Results for point defects in crystals that contain aluminium, gap between filled and empty levels, maximum shift of a host atom and maximum atomic spin moment

Here are calculated values for 8 point defects in crystals that contain aluminium, covering gap between filled and empty levels, maximum shift of a host atom and maximum atomic spin moment, obtained with r2SCAN using VASP 6.6.1.

```
crystal     crystal structure                                             defect  gap between filled and empty levels (eV)  max. shift of a host atom (Å)  max. spin moment of an atom (μB)
Al3Ga2InN6                 Cm         Al vacancy (site 2 of 3), cell of 35 atoms                                      0.38                            0.3                              0.50
Al3GaP4                    Cm   Ga-on-P antisite (site 2 of 4), cell of 32 atoms                                      0.41                            0.1                              0.36
AlGa2P3                  Imm2                       Ga vacancy, cell of 29 atoms                                      0.04                            0.0                              0.29
AlAgO2                   R-3m                       Ag vacancy, cell of 27 atoms                                      0.00                            0.0                              0.10
Al5Ga3As8                  Cm         As vacancy (site 6 of 6), cell of 31 atoms                                      0.00                            0.5                              0.08
AlF3                ReO3 type                        F vacancy, cell of 31 atoms                                      1.85                            0.0                              0.08
K2NaAlF6                Fm-3m                        K vacancy, cell of 39 atoms                                      0.00                            0.1                              0.04
GaAlAs2                   R3m  As-on-Ga antisite (site 2 of 2), cell of 32 atoms                                      0.18                            0.2                              0.00
```

Taking only the 5 crystals that contain gallium, the average maximum shift of a host atom is 0.2 Å, compared with 0.0 Å for those that do not. There is no obvious connection between the gap between filled and empty levels and the maximum shift of a host atom across these crystals.